Calculated values of substitution energy, change in volume per atom and distance to the site's neighbours for 14 point defects in crystals that contain molybdenum are collected in the table. All calculations used PET-OMat-S and were run in UPET 0.3.1.

\begin{tabular}{lrrrrr}
\hline
crystal & crystal structure & defect & substitution energy (eV) & change in volume (\%) & mean distance to neighbours (Å) \\
\hline
MoPb2 & P6\_222 & P-doped, cell of 27 atoms & -1.446 & 0.7 & 3.2726 \\
ZrHfMo4 & F-43m & V-doped, cell of 24 atoms & 1.568 & -1.3 & 3.1476 \\
WMo2 & C2/m & Pb-doped, cell of 36 atoms & 2.941 & 1.2 & 2.8364 \\
PtIrMo6 & Pm-3 & Fe-doped, cell of 32 atoms & 0.904 & -0.6 & 2.7411 \\
Mo & bcc & W-doped, cell of 32 atoms & -0.023 & 0.1 & 2.7406 \\
HfMo2 & cubic Laves & Re-doped, cell of 24 atoms & -0.499 & -0.2 & 2.6755 \\
AlRu2Mo & Heusler & Ta-doped, cell of 32 atoms & -1.710 & 0.5 & 2.6635 \\
W2MoSi6 & Fmmm & Nb-doped, cell of 27 atoms & -0.399 & 0.9 & 2.6478 \\
HfMoC & P31m & Si-doped, cell of 27 atoms & 1.619 & 3.2 & 2.6446 \\
Re2MoSe4 & P1 & W-doped, cell of 28 atoms & -0.218 & 0.1 & 2.6416 \\
ZrHfWMo3 & R3m & Fe-doped, cell of 24 atoms & 0.149 & -1.4 & 2.6290 \\
NiMoP & P-62m & Cu-doped, cell of 27 atoms & 1.067 & 0.4 & 2.5977 \\
MoP2 & Cmc2\_1 & Ti-doped, cell of 36 atoms & -0.680 & 0.3 & 2.5054 \\
TiNb2MoN4 & P-3m1 & Mn-doped, cell of 32 atoms & 2.354 & -1.2 & 2.1050 \\
\hline
\end{tabular}

The distance to the site's neighbours and the change in volume per atom show no clear relation in this table. The distance to the site's neighbours is 2.6635 Å for Ta-doped AlRu2Mo and 2.6290 Å for Fe-doped ZrHfWMo3, nearly equal, whereas the change in volume per atom is clearly different at 0.5 % and -1.4 % respectively.

Energies are for neutral defects, with the pure elements as the source and sink of exchanged atoms.